### Table of defect formation energy, maximum gap near the Fermi level and outward shift of the neighbours for point defects in crystals that contain selenium

Calculations with rev-vdW-DF2 in VASP gave the defect formation energy, maximum gap near the Fermi level and outward shift of the neighbours listed here for 8 point defects in crystals that contain selenium.

```json
[
  {"crystal": "WMoTe3Se", "crystal structure": "P3m1", "defect": "W-on-Se antisite, cell of 24 atoms", "defect formation energy (eV)": 5.278, "max. gap near the Fermi level (eV)": 0.3, "mean outward shift of neighbours (Å)": -0.168},
  {"crystal": "Al2SeS", "crystal structure": "P-6m2", "defect": "S vacancy, cell of 31 atoms", "defect formation energy (eV)": 3.919, "max. gap near the Fermi level (eV)": 0.7, "mean outward shift of neighbours (Å)": -0.148},
  {"crystal": "WMoTe2Se2", "crystal structure": "P3m1", "defect": "Se vacancy (next to 3 W), cell of 23 atoms", "defect formation energy (eV)": 3.387, "max. gap near the Fermi level (eV)": 0.4, "mean outward shift of neighbours (Å)": -0.113},
  {"crystal": "W4TeSe7", "crystal structure": "P3m1", "defect": "Se vacancy (site 6 of 7), cell of 35 atoms", "defect formation energy (eV)": 3.205, "max. gap near the Fermi level (eV)": 0.4, "mean outward shift of neighbours (Å)": -0.080},
  {"crystal": "SiSe2", "crystal structure": "Ibam", "defect": "Se vacancy, +1.5% biaxial strain in the (100) plane, cell of 35 atoms", "defect formation energy (eV)": 2.078, "max. gap near the Fermi level (eV)": 1.5, "mean outward shift of neighbours (Å)": -0.077},
  {"crystal": "WMoSe2S2", "crystal structure": "P-6m2", "defect": "Se-on-S antisite, cell of 24 atoms", "defect formation energy (eV)": 0.581, "max. gap near the Fermi level (eV)": 0.9, "mean outward shift of neighbours (Å)": 0.026},
  {"crystal": "Zr2Se3S", "crystal structure": "Cm", "defect": "Se-on-S antisite, cell of 36 atoms", "defect formation energy (eV)": 0.516, "max. gap near the Fermi level (eV)": 0.3, "mean outward shift of neighbours (Å)": 0.030},
  {"crystal": "GeSb2Se4", "crystal structure": "R3m", "defect": "Se-on-Sb antisite (site 1 of 2), cell of 28 atoms", "defect formation energy (eV)": 1.338, "max. gap near the Fermi level (eV)": 0.3, "mean outward shift of neighbours (Å)": 0.079}
]
```

Across the table, the defect formation energy tends to be lower in crystals whose outward shift of the neighbours is larger. Compare the Se-on-Sb antisite in GeSb2Se4 and the Se-on-S antisite in WMoSe2S2: the outward shift of the neighbours is 0.079 Å for the Se-on-Sb antisite in GeSb2Se4 and 0.026 Å for the Se-on-S antisite in WMoSe2S2, while the defect formation energy is 1.338 eV and 0.581 eV. So the crystal with the larger outward shift of the neighbours here has the higher defect formation energy. Of all entries, the Se-on-Sb antisite in GeSb2Se4 has the largest outward shift of the neighbours (0.079 Å) and the W-on-Se antisite in WMoTe3Se the smallest (-0.168 Å). Each defect is neutral, and its energy assumes that atoms are exchanged with the pure elements.